### Surface energy, net spin moment per atom, work function and density of states near the Fermi level across films with (100) faces that contain palladium

Calculations with PBEsol, run in Quantum ESPRESSO, supply the surface energy, net spin moment per atom, work function and density of states near the Fermi level of the 6 films with (100) faces that contain palladium in the table.

<table>
<tr><th>crystal</th><th>crystal structure</th><th>film</th><th>surface energy (J/m²)</th><th>net moment per atom (μB)</th><th>work function (eV)</th><th>DOS within 0.2 eV of the Fermi level (states/eV per atom)</th></tr>
<tr><td>CoPd(100)</td><td>Pmmn</td><td>7.9 Å</td><td>2.138</td><td>1.2</td><td>4.593</td><td>1.1</td></tr>
<tr><td>VPd3(100)</td><td>I4/mmm</td><td>5.7 Å</td><td>2.269</td><td>0.4</td><td>4.710</td><td>1.1</td></tr>
<tr><td>Co6Pd(100)</td><td>C2/m</td><td>11.7 Å</td><td>2.956</td><td>1.5</td><td>4.432</td><td>1.2</td></tr>
<tr><td>FeNi4Pd2(100)</td><td>C2/m</td><td>8.5 Å</td><td>2.202</td><td>0.9</td><td>4.813</td><td>1.3</td></tr>
<tr><td>Ni3Pd2(100)</td><td>C2/m</td><td>11.0 Å</td><td>2.264</td><td>0.6</td><td>5.010</td><td>1.6</td></tr>
<tr><td>Ni5Pd2(100)</td><td>C2/m</td><td>4.0 Å</td><td>2.431</td><td>0.7</td><td>4.939</td><td>2.1</td></tr>
</table>

On the whole, the density of states near the Fermi level grows with the work function: where the work function is larger, the density of states near the Fermi level is mostly higher too. One exception involves VPd3(100) and Co6Pd(100). Although VPd3(100) has the larger work function, with 4.710 eV against 4.432 eV, its density of states near the Fermi level of 1.1 states/eV per atom is lower than that of Co6Pd(100), 1.2 states/eV per atom. A mean work function of 4.921 eV characterizes the 3 crystals that contain nickel, while the remaining crystals average 4.578 eV. At the top of the range in work function stands Ni3Pd2(100) with 5.010 eV. At the bottom stands Co6Pd(100) with 4.432 eV.